Listed below are 7 films with (010) faces with their ionisation energy, band gap and electron affinity. All values were calculated with LDA in SIESTA. All structures used here had first been relaxed with PBE.

```
crystal         crystal structure              film  ionisation energy (eV)  band gap (eV)  electron affinity (eV)
SrMgF4(010)                Cmc2_1             7.4 Å                   8.106            6.2                   1.858
Y2O3(010)                    Pbcn            11.6 Å                   5.512            2.9                   2.649
Zn4SeS3(010)                   Cm             9.8 Å                   6.211            2.3                   3.927
Si5Ge(010)                   Imm2  11.7 Å, H-capped                   4.678            0.9                   3.774
Si2GeN4(010)               P2_1/m             4.5 Å                   6.137            0.5                   5.600
GeSn(010)                  P2_1/m   8.8 Å, H-capped                   4.548            0.5                   4.048
Sc2AlInN4(010)               C2/m             4.8 Å                   3.926            0.3                   3.657
```

The band gap and the ionisation energy broadly rise together: the crystals with a larger band gap mostly have a higher ionisation energy. An exception is seen with Si5Ge(010) and Si2GeN4(010): Si5Ge(010) has the larger band gap (0.9 eV against 0.5 eV), yet its ionisation energy (4.678 eV) is lower than that of Si2GeN4(010) (6.137 eV).